## Density of states near the Fermi level and density across crystals that contain titanium

Here are 11 crystals that contain titanium with their density of states near the Fermi level and density. The values come from r2SCAN calculations run in VASP 6.6.1.

| crystal | DOS within 0.2 eV of the Fermi level (states/eV per atom) | density (g/cm³) |
|---|---|---|
| TiVSi4 (F222) | 0.312 | 4.422 |
| Ti3NbN4 (P4/mmm) | 0.421 | 6.099 |
| TiVB2 (Amm2) | 0.448 | 5.123 |
| Ti3Bi (P6_3/mmc) | 1.470 | 7.891 |
| ZrTiTa2Si4 (Pmm2) | 0.449 | 7.946 |
| TiSi (CsCl type) | 1.437 | 4.224 |
| TiWC2 (Pmm2) | 0.711 | 9.962 |
| Ti4TaC2N3 (R3m) | 0.369 | 7.258 |
| Zr2Ti2CN3 (R3m) | 0.344 | 6.251 |
| Ti3VSi2Ge2 (Pmmm) | 0.583 | 5.539 |
| Ti2PtMoSi4 (Pm) | 0.563 | 7.099 |

TiWC2 has the highest density in the table (9.962 g/cm³), and TiSi has the lowest density (4.224 g/cm³). I don't see any clear relation between the density and the density of states near the Fermi level in this table.

With 7.891 g/cm³ and 7.946 g/cm³, Ti3Bi and ZrTiTa2Si4 are almost level in density. Their density of states near the Fermi level is another matter: 1.470 states/eV per atom against 0.449 states/eV per atom. The mean density is 5.028 g/cm³ among the 3 crystals that contain vanadium and 7.091 g/cm³ among the remaining ones.